We now look at 7 crystals of four elements. Their elastic constant C12, Young's modulus, elastic constant C11 and elastic constant C13, as given below, come from AM05 calculations carried out in VASP.

```
crystal     structure  C12 (GPa)  Young's modulus (GPa)  C11 (GPa)  C13 (GPa)
Cd2PbSe2S       P-3m1       47.3                   71.3         98         49
Sr2TiPbO6      P4/mmm       79.3                  206.1        286         77
Mg2AlCuSe4      I-42m       47.5                   54.5         71         48
Ca3Ag3AsP2      P-62m       38.8                  114.3        129         49
GaInCu2O4       P-3m1       83.8                  118.8        184        106
Mg2ZrTiO6      P4/mmm      166.1                  204.3        278         90
ScGaCu2O4       P-3m1       78.3                  135.6        211        104
```

Crystals with a higher elastic constant C12 mostly have a higher elastic constant C13 as well, although this is a tendency rather than a strict rule. Compare Mg2AlCuSe4 with Ca3Ag3AsP2. Although the elastic constant C12 of Mg2AlCuSe4 (47.5 GPa) is higher than that of Ca3Ag3AsP2 (38.8 GPa), the elastic constant C13 of Mg2AlCuSe4 (48 GPa) is lower than that of Ca3Ag3AsP2 (49 GPa).

These calculations are silent on whether the crystals can be made in practice. Several of them may exist only on paper.